## Calculated volume per atom and formation energy of crystals of space group Amm2 that contain germanium

This table holds volume per atom and formation energy for 15 crystals of space group Amm2 that contain germanium. The calculations used PBEsol as implemented in VASP 6.6.1.

```
crystal,volume per atom (Å³),formation energy (eV/atom)
Si3Ge3SnC,18.4,0.37
GeSn,22.7,0.11
SiGe7,22.4,0.00
GeSnTeSe,26.4,-0.24
La2MgSi3Ge3,21.3,-0.33
Zn2Cu4GeSnSe8,22.1,-0.35
NbW4MoSi8Ge4,14.0,-0.35
VWSi3Ge,13.4,-0.39
Ta2Mo2Si5Ge3,14.4,-0.40
CoPd5Si2Ge,13.7,-0.60
ZrHfCo4Si3Ge,13.3,-0.78
Zr3CoPd2Ge3,16.2,-0.86
CaMg5GeSnO2,16.6,-1.21
Li8SiGeO8,9.3,-2.25
ScTaGe2O6,13.2,-2.35
```

- Of all crystals here, Si3Ge3SnC has the highest formation energy (0.37 eV/atom) and ScTaGe2O6 the lowest formation energy (−2.35 eV/atom).
- The volume per atom and the formation energy mostly go together: a larger volume per atom usually means a higher formation energy.
- Not all crystals follow this. CaMg5GeSnO2 has a larger volume per atom than VWSi3Ge, 16.6 Å³ against 13.4 Å³. Its formation energy, −1.21 eV/atom, is still lower than the −0.39 eV/atom of VWSi3Ge.